**Formation energy, mean nearest-neighbour distance, density and band gap for crystals of space group Pnma**

Calculated values (r2SCAN+rVV10, VASP 6.6.1) of the formation energy, mean nearest-neighbour distance, density and band gap are listed for 9 crystals of space group Pnma.

<table>
<tr><th>crystal</th><th>formation energy (eV/atom)</th><th>mean nearest-neighbour distance (Å)</th><th>density (g/cm³)</th><th>band gap (eV)</th></tr>
<tr><td>PtSi</td><td>-0.70</td><td>2.4181</td><td>12.35</td><td>0.0</td></tr>
<tr><td>Sc2Se3</td><td>-1.87</td><td>2.7482</td><td>5.15</td><td>0.5</td></tr>
<tr><td>SnS</td><td>-0.56</td><td>2.6334</td><td>5.08</td><td>1.0</td></tr>
<tr><td>SnICl</td><td>-1.01</td><td>2.7719</td><td>4.92</td><td>2.7</td></tr>
<tr><td>GeICl</td><td>-0.74</td><td>2.5023</td><td>4.31</td><td>2.7</td></tr>
<tr><td>SnBr2</td><td>-1.03</td><td>2.8144</td><td>5.03</td><td>2.9</td></tr>
<tr><td>PbICl</td><td>-1.23</td><td>3.0921</td><td>6.78</td><td>3.2</td></tr>
<tr><td>YGaO3</td><td>-3.12</td><td>2.0294</td><td>6.27</td><td>4.8</td></tr>
<tr><td>ScGaO3</td><td>-3.02</td><td>1.9830</td><td>5.40</td><td>5.2</td></tr>
</table>

The formation energy tends to be lower where the band gap is larger. SnICl and Sc2Se3 go against this. SnICl has the larger band gap (2.7 eV against 0.5 eV), yet its formation energy is higher: -1.01 eV/atom against -1.87 eV/atom. Of all entries, ScGaO3 has the largest band gap and PtSi the smallest: 5.2 eV and 0.0 eV.